Each of the 14 point defects in crystals that contain germanium in the table has its distance to the site's neighbours and change in volume per atom from a calculation with PBEsol, run in GPAW 26.7.0.

\begin{tabular}{lrrrr}
\hline
crystal & crystal structure & defect & mean distance to neighbours (Å) & change in volume (\%) \\
\hline
Mg2Ge & antifluorite & Ga-doped, cell of 24 atoms & 2.7192 & -0.599 \\
Si2GeC & P-4m2 & Bi-doped, cell of 32 atoms & 2.6973 & 1.412 \\
WSiGe & I4mm & 20\% Ta & 2.6826 & 1.369 \\
SiGe7 & Amm2 & Sb-doped, cell of 32 atoms & 2.6511 & 2.509 \\
Si4Ge5Sn & Cm & Sb-doped, cell of 30 atoms & 2.6487 & 2.365 \\
Si3Ge5 & R3m & Sb-doped, cell of 32 atoms & 2.6252 & 2.104 \\
Si3Ge & P-4m2 & Sb-doped, cell of 32 atoms & 2.5718 & 1.044 \\
SiGe & P-6m2 & 6.25\% In & 2.5480 & 1.642 \\
Rb2Zn3GeAs4 & C222 & 25\% S & 2.5003 & 0.295 \\
Si4Ge3Sn & P3m1 & 25\% Al & 2.4695 & 3.304 \\
Ge7C & P-43m & Si-doped, cell of 32 atoms & 2.4619 & 3.076 \\
Si6Ge5C & Cm & 20\% P & 2.2952 & -3.356 \\
GeSn3O8 & Immm & H-doped, cell of 24 atoms & 2.1525 & 2.342 \\
Si5Ge2C3 & C2 & 20\% Al & 2.0817 & -0.138 \\
\hline
\end{tabular}

In this table, the change in volume per atom and the distance to the site's neighbours show no clear relation.